Each row of the table is one of 13 point defects in crystals that contain zinc, and the columns give the maximum gap near the Fermi level and maximum atomic spin moment. All values come from calculations with mBJ, run in VASP. All crystal structures in this set come from an earlier relaxation with PBE.

| crystal | crystal structure | defect | max. gap near the Fermi level (eV) | max. spin moment of an atom (μB) |
|---|---|---|---|---|
| MgZnF4 | Cmmm | In-doped, cell of 24 atoms | 4.8 | 0.666 |
| Mg3ZnO4 | Pm-3m | Mg vacancy, cell of 31 atoms | 3.5 | 0.187 |
| ZnBeO2 | P3m1 | Li-doped, cell of 36 atoms | 3.9 | 0.130 |
| Zn2CdS3 | P3m1 | 8.33% As | 2.2 | 0.336 |
| Zn2SiO4 | I-42d | Au-doped, cell of 28 atoms | 2.3 | 0.545 |
| ZnSiN2 | R3m | 25% B | 1.6 | 0.298 |
| LaZnPO | P4/nmm | P vacancy, −2.4% biaxial strain in the (001) plane, cell of 31 atoms | 0.9 | 0.059 |
| ZnAlGaO4 | R3m | 25% N | 1.0 | 0.601 |
| MgZn4CdO6 | Cm | F interstitial, cell of 25 atoms | 2.6 | 0.161 |
| MgZn2CdO4 | Amm2 | 25% Fe | 0.9 | 3.621 |
| ZnCd2SeS2 | P3m1 | 12.5% As | 1.5 | 0.348 |
| ZnSnO3 | R32 | Al-doped, cell of 40 atoms | 2.5 | 0.155 |
| MgZnO2 | P3m1 | P-doped, cell of 36 atoms | 2.1 | 0.420 |

MgZn2CdO4 with 25% Fe has the largest maximum atomic spin moment in this set, 3.621 μB, while the P vacancy in LaZnPO has the smallest, 0.059 μB. Comparing the maximum atomic spin moment with the maximum gap near the Fermi level across the table, no clear pattern appears.